Formation energy, volume per atom and band gap across a set of crystals that contain silicon

We calculated the formation energy, volume per atom and band gap of 11 crystals that contain silicon with AM05, running the calculations in Quantum ESPRESSO. The table gathers the results.

```
crystal        structure  formation energy (eV/atom)  volume per atom (Å³)  band gap (eV)
Sc2SiGeO7             Cm                     -2.8381                 12.01           4.49
Si5GeN8            F-43m                     -0.9224                  8.57           3.39
ZrPdSi      half-Heusler                     -0.8159                 18.27           0.81
HfPdSi      half-Heusler                     -0.7794                 18.10           0.71
RuSi               P2_13                     -0.7432                 12.80           0.23
TiNbSi2Ge2          F222                     -0.5877                 14.78           0.00
Ni3Si         Cu3Au type                     -0.5463                 10.30           0.00
Ir3Si         Cu3Au type                     -0.2038                 13.54           0.00
RuSi           rock salt                     -0.0044                 14.06           0.00
ZrSiC2            P6_3mc                      0.0416                 13.14           0.78
Si3Sn5                Cm                      0.1416                 28.85           0.00
```

Sort the rows by formation energy and the band gap mostly drops as you go, so a higher formation energy usually means a smaller band gap. The trend breaks for ZrSiC2 and TiNbSi2Ge2: ZrSiC2 has a higher formation energy (0.0416 eV/atom, against -0.5877 eV/atom for TiNbSi2Ge2), but the band gap of ZrSiC2 is larger, at 0.78 eV against 0.00 eV.